For 7 crystals that contain zirconium, the volume per atom, effective hole mass and minimum direct gap were calculated with GFN1-xTB using tblite, and the results are gathered in the following table. It should be kept in mind that the mean atomic mass is determined by the formula and is not an outcome of the calculations.

| crystal | structure | volume per atom (Å³) | mean atomic mass (u) | hole mass (mₑ) | minimum direct gap (eV) |
|---|---|---|---|---|---|
| ZrSi5N8 | Pm | 12.0 | 25 | 2.10 | 1.60 |
| ZrSi4GeN8 | R3m | 9.7 | 28 | 1.03 | 1.58 |
| ZrSi5N8 | R-3m | 9.5 | 25 | 0.99 | 1.29 |
| ZrSi8SnC10 | R3m | 12.0 | 28 | 1.21 | 1.07 |
| Zr3HfS8 | P1 | 21.2 | 59 | 0.71 | 0.80 |
| ZrS2 | P2_1/c | 21.1 | 52 | 0.74 | 0.76 |
| ZrS2 | Pca2_1 | 20.4 | 52 | 0.80 | 0.67 |

On the whole, crystals with a larger volume per atom also tend to have a higher mean atomic mass, although the tendency is not without exceptions. ZrSi5N8 (Pm) runs against this tendency: its volume per atom of 12.0 Å³ is larger than that of ZrSi4GeN8 (9.7 Å³), yet its mean atomic mass, 25 u, is lower than the 28 u found for ZrSi4GeN8.

Within this set, Zr3HfS8 has the largest volume per atom, at 21.2 Å³, whereas ZrSi5N8 (R-3m) has the smallest volume per atom, at 9.5 Å³. Averaging the volume per atom separately gives 20.9 Å³ for the 3 crystals that contain sulfur and 10.8 Å³ for the rest of the table.